### Band gap and density computed for crystals that contain aluminium

VASP was used to calculate band gap and density at the r2SCAN+D3(BJ) level for 16 crystals that contain aluminium, and the table reports the values obtained. The mean atomic mass follows from the chemical formula and is therefore not an output of the calculations.

| crystal | structure | mean atomic mass (u) | band gap (eV) | density (g/cm³) |
|---|---|---|---|---|
| AlAu | R-3m | 112.0 | 0.000 | 11.3 |
| AlAuTeSe | Pmm2 | 107.6 | 0.000 | 7.2 |
| Al3Tl3TeSe5 | Cm | 101.4 | 1.149 | 5.8 |
| InAlSb2 | P-4m2 | 96.3 | 1.018 | 5.0 |
| AlInAs2 | Pmn2_1 | 72.9 | 1.222 | 4.8 |
| Al6Ga2Te3Se5 | Pm | 67.4 | 1.276 | 4.1 |
| AlIn2P3 | I-4m2 | 58.3 | 1.872 | 4.1 |
| Al2O3 | R-3c | 20.4 | 7.294 | 4.0 |
| Al3SbAs2 | Imm2 | 58.8 | 1.325 | 4.0 |
| Al8Sb4As3P | I-4m2 | 59.9 | 1.015 | 3.9 |
| Al7InP8 | P-3m1 | 34.5 | 0.000 | 3.5 |
| Al2InP3 | P3m1 | 43.6 | 1.541 | 3.3 |
| Al8Se5S3 | Cm | 44.2 | 1.563 | 3.1 |
| AlInB6P4N4 | Pm | 24.2 | 0.192 | 3.0 |
| Al2InB3N6 | P-6m2 | 23.8 | 0.000 | 3.0 |
| AlClO | Pmmn | 26.1 | 6.803 | 3.0 |

On the whole, density follows mean atomic mass. Entries with a higher mean atomic mass mostly show a higher density. Al8Se5S3 and Al2O3 deviate from this tendency. Al8Se5S3 has the higher mean atomic mass of the two (44.2 u against 20.4 u), yet its density is lower than that of Al2O3 (3.1 g/cm³ against 4.0 g/cm³). Density is mean atomic mass divided by volume per atom. For Al8Se5S3 the volume per atom is 23.7 Å³, for Al2O3 it is 8.4 Å³. The larger volume makes Al8Se5S3 the less dense of the two, even with its heavier atoms.